**Computed band gap, effective electron mass, electron affinity and effective hole mass for sheets that contain oxygen**

Using VASP with r2SCAN, we computed the band gap, effective electron mass, electron affinity and effective hole mass of 6 sheets that contain oxygen, and the table reports the results.

<table>
<tr><th>crystal</th><th>band gap (eV)</th><th>electron mass (mₑ)</th><th>electron affinity (eV)</th><th>hole mass (mₑ)</th></tr>
<tr><td>SrO</td><td>2.4</td><td>0.9</td><td>0.95</td><td>0.622</td></tr>
<tr><td>MgH2O2</td><td>4.0</td><td>0.8</td><td>0.70</td><td>1.140</td></tr>
<tr><td>NiH2O2</td><td>1.9</td><td>0.7</td><td>0.96</td><td>1.163</td></tr>
<tr><td>PtO2</td><td>2.0</td><td>1.4</td><td>5.31</td><td>2.798</td></tr>
<tr><td>SnO2</td><td>3.4</td><td>0.3</td><td>5.35</td><td>3.443</td></tr>
<tr><td>ZnMoTeO6</td><td>3.4</td><td>1.0</td><td>4.76</td><td>3.691</td></tr>
</table>

The effective hole mass and the electron affinity broadly rise together: a larger effective hole mass usually goes with a larger electron affinity. Compared with SrO, MgH2O2 has a larger effective hole mass (1.140 mₑ versus 0.622 mₑ) but an electron affinity that is smaller (0.70 eV versus 0.95 eV), contrary to the general tendency.